# The minimum direct gap, effective hole mass and effective electron mass of single layers that contain oxygen

In the following table, 6 single layers that contain oxygen are compared by their minimum direct gap, effective hole mass and effective electron mass, each value calculated with GLLB-SC in GPAW 26.7.0. Relaxed structures were taken from a prior step with PBEsol.

| crystal | minimum direct gap (eV) | hole mass (mₑ) | electron mass (mₑ) |
|---|---|---|---|
| Pb3SO6 | 4.8 | 1.39 | 0.60 |
| Sn3SO6 | 3.9 | 1.17 | 0.53 |
| GaBCO | 2.8 | 0.40 | 0.55 |
| WMoO4 | 2.2 | 0.69 | 0.46 |
| InBCO | 1.9 | 0.38 | 0.62 |
| ScBCO | 1.7 | 0.50 | 0.68 |

With 4.8 eV, Pb3SO6 shows the largest minimum direct gap of the set, whereas ScBCO, at 1.7 eV, shows the smallest minimum direct gap. In most cases, a crystal with a larger effective hole mass also has a larger minimum direct gap. Compared with GaBCO, WMoO4 has the larger effective hole mass (0.69 mₑ against 0.40 mₑ). Even so, its minimum direct gap is smaller: 2.2 eV against 2.8 eV. Averaged over the 3 crystals that contain boron, the minimum direct gap is 2.1 eV. For the remaining crystals the mean is 3.6 eV.